We calculated the substitution energy and distance to the site's neighbours of 12 sulfur-doped crystals that contain oxygen. The method was SevenNet-l3i5, and the program was SevenNet.

```
crystal	crystal structure	defect	substitution energy (eV)	mean distance to neighbours (Å)
MgTi2O5	Cmcm	S-doped, cell of 48 atoms	4.44	2.3893
SiO2	P6_322	S-doped, cell of 36 atoms	4.29	2.0862
Zr2HfTiO8	P2	S-doped, cell of 48 atoms	4.25	2.4870
Sr2MgReO6	Fm-3m	S-doped, cell of 40 atoms	3.58	2.2618
Ba2NaTa3O9	P-3m1	S-doped, cell of 30 atoms	3.52	2.3963
NbO	Pm-3m	S-doped, cell of 24 atoms	3.44	2.2504
Ti2O	CdI2 type	S-doped, cell of 27 atoms	3.36	2.2665
YGaO3	P6_3cm	S-doped, cell of 30 atoms	3.34	2.2125
Ba2CuO3	Immm	S-doped, cell of 30 atoms	2.34	2.2722
BaRuO3	R-3m	S-doped, cell of 30 atoms	2.10	2.3671
SrBi2O6	P-31m	S-doped, cell of 27 atoms	1.76	2.5316
LiO	P6_3/mmc	S-doped, cell of 32 atoms	1.43	1.7336
```

For these crystals, the distance to the site's neighbours and the substitution energy do not seem to be related. The substitution energy averages 4.02 eV over the 3 crystals that contain titanium. Over the other crystals it averages 2.87 eV. The defects are neutral. Their energies are for atoms exchanged with the pure elements.